For 11 single layers that contain oxygen, we calculated the ionisation energy and mean nearest-neighbour distance with optB88-vdW, running SIESTA 5.4.2. Here is what came out.

| crystal | ionisation energy (eV) | mean nearest-neighbour distance (Å) |
|---|---|---|
| MoO3 | 8.526 | 1.785 |
| SnO2 | 8.466 | 2.142 |
| ZrSnO4 | 8.170 | 2.130 |
| Zr2HfSnO8 | 8.052 | 2.119 |
| ZrHfO4 | 7.934 | 2.109 |
| InClO | 7.886 | 2.310 |
| MoBr2O2 | 6.712 | 2.055 |
| SnO | 5.412 | 2.189 |
| Tl2O | 4.782 | 2.585 |
| Cs2O | 1.485 | 2.843 |
| K2O | 1.357 | 2.625 |

MoO3 comes out on top for ionisation energy with 8.526 eV, while K2O sits at the bottom with 1.357 eV. Where the mean nearest-neighbour distance is larger, the ionisation energy is usually lower. A case that breaks the pattern is SnO2 next to MoBr2O2. Its mean nearest-neighbour distance is larger, 2.142 Å compared with 2.055 Å, and still its ionisation energy is higher, 8.466 eV compared with 6.712 eV. ZrHfO4 and ZrSnO4 break the tendency too, since ZrSnO4 reaches the larger mean nearest-neighbour distance (2.130 Å against 2.109 Å) but ends up with the higher ionisation energy (8.170 eV against 7.934 eV). If we take only the 3 crystals that contain zirconium, their mean ionisation energy is 8.052 eV, while the rest of the table averages 5.578 eV.